For 11 crystals of space group Pnnm, we calculated the volume per atom, band gap and lattice parameter c with LDA, using Quantum ESPRESSO, and collect the results here. Mean atomic masses come from the chemical formulas, not from the calculations.

```
crystal  volume per atom (Å³)  band gap (eV)  c (Å)  mean atomic mass (u)
WMoN2                   9.696            0.0  2.811                 76.95
CoSe2                  16.016            0.0  3.554                 72.29
FeB4                    6.883            0.0  2.968                 19.82
RuAs2                  16.344            0.4  2.955                 83.64
OsP2                   14.368            0.8  2.900                 84.06
RuSe2                  17.613            0.6  3.723                 86.34
OsAs2                  16.634            0.6  2.998                113.36
NiAs2                  15.684            0.0  3.512                 69.51
RuP2                   14.082            0.5  2.850                 54.34
FeS2                   12.703            0.9  3.320                 39.99
RuTe2                  22.396            0.4  4.008                118.76
```

Of all entries, RuTe2 has the largest lattice parameter c, at 4.008 Å, and WMoN2 the smallest, at 2.811 Å. On the whole, entries whose volume per atom is larger also show a larger lattice parameter c. Despite a volume per atom of 16.344 Å³, larger than the 12.703 Å³ of FeS2, RuAs2 has a lattice parameter c of 2.955 Å, which is smaller than the 3.320 Å of FeS2.

The band gaps here come from LDA, which usually gives values smaller than measured ones.